This table gives calculated Poisson's ratio, density and minimum optical phonon frequency for 10 crystals of space group Imm2 that contain selenium. The calculations used Stillinger-Weber and were run in LAMMPS.

| crystal | Poisson's ratio | density (g/cm³) | min. optical phonon at Γ (cm⁻¹) |
|---|---|---|---|
| Cd5Te2Se2S | 0.2733 | 5.676 | 46.9 |
| ZnCd2Hg2Se5 | 0.3038 | 6.731 | 40.0 |
| Zn3Te2Se | 0.3200 | 5.550 | 76.6 |
| Zn3TeSeS | 0.3241 | 5.048 | 88.6 |
| Hg5TeSe4 | 0.3410 | 8.229 | 35.7 |
| Hg5SeS4 | 0.3414 | 7.825 | 43.3 |
| ZnHg2Te2Se | 0.3421 | 7.428 | 47.4 |
| Hg5Te4Se | 0.3466 | 8.131 | 32.3 |
| Hg5Te2Se2S | 0.3476 | 8.127 | 32.2 |
| Hg3TeSeS | 0.3496 | 8.084 | 49.5 |

Of all entries, Hg5TeSe4 has the highest density (8.229 g/cm³) and Zn3TeSeS the lowest density (5.048 g/cm³). As a rule, a higher minimum optical phonon frequency comes with a lower density here, with some exceptions. Hg3TeSeS and ZnCd2Hg2Se5 are an exception. Hg3TeSeS has a higher minimum optical phonon frequency than ZnCd2Hg2Se5 (49.5 cm⁻¹ and 40.0 cm⁻¹), but a higher density (8.084 g/cm³ and 6.731 g/cm³). The 7 crystals that contain mercury have a mean density of 7.794 g/cm³, the rest one of 5.425 g/cm³. Cd5Te2Se2S and ZnHg2Te2Se have nearly the same minimum optical phonon frequency (46.9 cm⁻¹ and 47.4 cm⁻¹) but clearly different density (5.676 g/cm³ and 7.428 g/cm³).